## Films that contain silicon, with calculated band gap and ionisation energy

For 18 films that contain silicon, the band gap and ionisation energy were calculated with PBE in GPAW and collected in the table below.

```
crystal            crystal structure                    film  band gap (eV)  ionisation energy (eV)
SiO2(100)                     rutile                   6.3 Å           4.59                   8.713
Sc2Si2O7(110)                   C2/m                   5.1 Å           3.62                   6.904
SiC(11-20)                  wurtzite         7.7 Å, H-capped           3.08                   5.152
Si3Sn(11-20)                    P3m1         6.1 Å, H-capped           1.99                   5.129
SiGeN2O(010)                      Cc                   5.7 Å           1.97                   6.351
Si2TeC2O7(010)                     –  8 Å, Te at the surface           1.58                   4.939
SiGe5(100)                      Imm2         6.1 Å, H-capped           1.27                   4.683
Si5Ge(100)                      Imm2         7.8 Å, H-capped           1.21                   4.730
SiGe(010)                         Cm         7.9 Å, H-capped           1.17                   4.630
Si4GeSn(100)                    Imm2         6.0 Å, H-capped           1.12                   4.588
ZnSiP2(110)                    I-42d                  17.2 Å           0.93                   5.538
Si3Ge3SnC(010)                    Cm                   3.8 Å           0.72                   4.896
Si3Ge(010)                      Imm2        12.9 Å, H-capped           0.59                   4.487
Si2Ge3O10(001)                     –  7 Å, Si at the surface           0.56                   7.556
Li2CdSiGe2(11-20)                R3m                   4.3 Å           0.45                   3.906
SiSnC2(11-20)                 P6_3mc                   8.4 Å           0.37                   4.725
SrCaAl4Si4(11-20)                  –  8 Å, Sr at the surface           0.34                   3.475
TiPtSi(110)             half-Heusler                  10.4 Å           0.16                   4.207
```

The highest ionisation energy was calculated for SiO2(100), at 8.713 eV, and the lowest ionisation energy for SrCaAl4Si4(11-20), at 3.475 eV. The crystals with the larger band gap generally also had the higher ionisation energy. The tendency did not hold for SiGe5(100) and Si2Ge3O10(001). With a larger band gap (1.27 eV against 0.56 eV), SiGe5(100) nevertheless had the lower ionisation energy of the two (4.683 eV against 7.556 eV). Divided into the 5 crystals that contain oxygen and the remaining ones, the table gave mean values of ionisation energy of 6.893 eV and 4.627 eV.